The table lists the minimum direct gap, ionisation energy and electron affinity of 7 films that contain arsenic, calculated with HSE06 in VASP. Structures come from an earlier relaxation with PBE.

\begin{tabular}{lrrrrr}
\hline
crystal & crystal structure & film & minimum direct gap (eV) & ionisation energy (eV) & electron affinity (eV) \\
\hline
K4BeAsP(11-20) & R3m & 14.2 Å & 0.96 & 2.967 & 2.016 \\
Ga3Sb2As(100) & Imm2 & 4.3 Å & 2.07 & 5.388 & 3.591 \\
Al2InAs2P(100) & Imm2 & 8.2 Å & 2.34 & 5.760 & 3.831 \\
AlGa2As2N(010) & Imm2 & 7.7 Å & 0.90 & 4.877 & 3.973 \\
Al2AsP(11-20) & R3m & 17.9 Å & 2.16 & 5.909 & 4.223 \\
GaIn2SbAs2(11-20) & P3m1 & 6.6 Å & 1.25 & 5.207 & 4.270 \\
AlIn4As5(010) & Cm & 6.5 Å & 1.44 & 5.416 & 4.319 \\
\hline
\end{tabular}

The minimum direct gap of Al2InAs2P(100) is the largest in the table, at 2.34 eV, and that of AlGa2As2N(010) the smallest, at 0.90 eV. On the whole, the minimum direct gap rises with the ionisation energy.

AlGa2As2N(010) and K4BeAsP(11-20) run against this: AlGa2As2N(010) has the higher ionisation energy (4.877 eV against 2.967 eV), yet its minimum direct gap is smaller, 0.90 eV against 0.96 eV. Ga3Sb2As(100) (5.388 eV) and AlIn4As5(010) (5.416 eV) differ little in ionisation energy. Their minimum direct gap, however, is 2.07 eV and 1.44 eV respectively.